## Crystals of space group P-6m2: elastic constant C44, maximum zone-centre phonon frequency without LO shift and Grüneisen parameter

This table covers 13 crystals of space group P-6m2. It shows the elastic constant C44, maximum zone-centre phonon frequency without LO shift and Grüneisen parameter of each. The values were computed with PBEsol, using VASP 6.6.1.

<table>
<tr><th>crystal</th><th>C44 (GPa)</th><th>max. phonon at Γ, no LO shift (cm⁻¹)</th><th>Grüneisen parameter at 300 K</th></tr>
<tr><td>RbSrCO3F</td><td>17</td><td>1434</td><td>1.4</td></tr>
<tr><td>SiC</td><td>103</td><td>887</td><td>0.6</td></tr>
<tr><td>ZrMoC2</td><td>116</td><td>721</td><td>1.7</td></tr>
<tr><td>ZrTiN2</td><td>103</td><td>680</td><td>1.7</td></tr>
<tr><td>NbVN2</td><td>244</td><td>647</td><td>1.5</td></tr>
<tr><td>Ta2VN3</td><td>247</td><td>644</td><td>1.6</td></tr>
<tr><td>Ta2NbN3</td><td>249</td><td>629</td><td>1.5</td></tr>
<tr><td>Ta2MoN3</td><td>171</td><td>601</td><td>1.8</td></tr>
<tr><td>BaLiAs</td><td>18</td><td>358</td><td>1.3</td></tr>
<tr><td>Al2CuPt</td><td>62</td><td>343</td><td>2.3</td></tr>
<tr><td>NiRu3</td><td>129</td><td>285</td><td>2.0</td></tr>
<tr><td>NiRh3</td><td>78</td><td>272</td><td>2.2</td></tr>
<tr><td>NiRu2Mo</td><td>113</td><td>249</td><td>2.3</td></tr>
</table>

Among the crystals here, 3 contain nickel. For these, the Grüneisen parameter averages 2.2. For all others it averages 1.5. The maximum zone-centre phonon frequency without LO shift mostly falls as the Grüneisen parameter grows. A few crystals may break this pattern. An exception: ZrMoC2 has a Grüneisen parameter of 1.7, above the 1.3 of BaLiAs. Its maximum zone-centre phonon frequency without LO shift, 721 cm⁻¹, is higher than the 358 cm⁻¹ of BaLiAs. ZrTiN2 and Ta2NbN3 are also an exception. ZrTiN2 has the larger Grüneisen parameter, with 1.7 against 1.5. Yet its maximum zone-centre phonon frequency without LO shift is higher, with 680 cm⁻¹ against 629 cm⁻¹.